Computed band gaps: crystals that contain zinc

We calculated the band gaps for 10 crystals that contain zinc and collected the results in the table below. The method was PBE, and the program was CP2K 2026.2. The structures used here came from an earlier relaxation with rev-vdW-DF2. The column with the mean atomic mass was taken from the formulas, not from the calculations.

| crystal | structure | mean atomic mass (u) | band gap (eV) |
|---|---|---|---|
| ZnCuO2 | P4/nmm | 40.2 | 0.0 |
| ZrZnGe2O5 | P3m1 | 42.4 | 0.4 |
| ZnGeO2 | P4mm | 42.5 | 1.6 |
| ZnGe2SnO5 | P3m1 | 45.5 | 0.0 |
| ZnCu3S4 | P4mm | 48.0 | 0.0 |
| ZnSnO2 | P4/nmm | 54.0 | 1.3 |
| ZnSn3O4 | P4/mmm | 60.7 | 0.0 |
| ZnGeSeS | P-6m2 | 62.3 | 0.5 |
| ZnPtO2 | P4/nmm | 73.1 | 0.8 |
| ZnPbSe2 | P-6m2 | 107.6 | 0.3 |

We looked for a trend between the band gap and the mean atomic mass and did not find one in this table.

Keep in mind that PBE usually gives band gaps that are smaller than the measured values.